Worked example: Debye temperature and mean nearest-neighbour distance of crystals of space group Immm

Here we look at 11 crystals of space group Immm. Their Debye temperature and mean nearest-neighbour distance, given in the table, come from calculations with PBEsol carried out in VASP.

| crystal | elastic Debye temperature (K) | mean nearest-neighbour distance (Å) |
|---|---|---|
| Pb3SeS2 | 220.99 | 2.9555 |
| KNi2Sb2P2 | 264.79 | 2.4536 |
| AgW3 | 305.03 | 2.6743 |
| Hf2AlSi2 | 407.37 | 2.5459 |
| YIn2N3 | 499.28 | 2.3237 |
| Hf3BN2 | 529.23 | 2.2850 |
| Ga2InN3 | 593.25 | 2.1143 |
| Hf3Ti2C5 | 624.68 | 2.2124 |
| HfTi2N3 | 698.48 | 2.1263 |
| Y2Sc3N5 | 748.00 | 2.2749 |
| Sc2AlN3 | 928.11 | 2.1260 |

The Debye temperature and the mean nearest-neighbour distance tend to move in opposite directions: where the Debye temperature is higher, the mean nearest-neighbour distance is usually smaller. One exception is Y2Sc3N5 compared with Ga2InN3. Its Debye temperature of 748.00 K exceeds the 593.25 K of Ga2InN3, while its mean nearest-neighbour distance of 2.2749 Å is larger than the 2.1143 Å of Ga2InN3. The mean nearest-neighbour distance ranges from 2.1143 Å for Ga2InN3 up to 2.9555 Å for Pb3SeS2.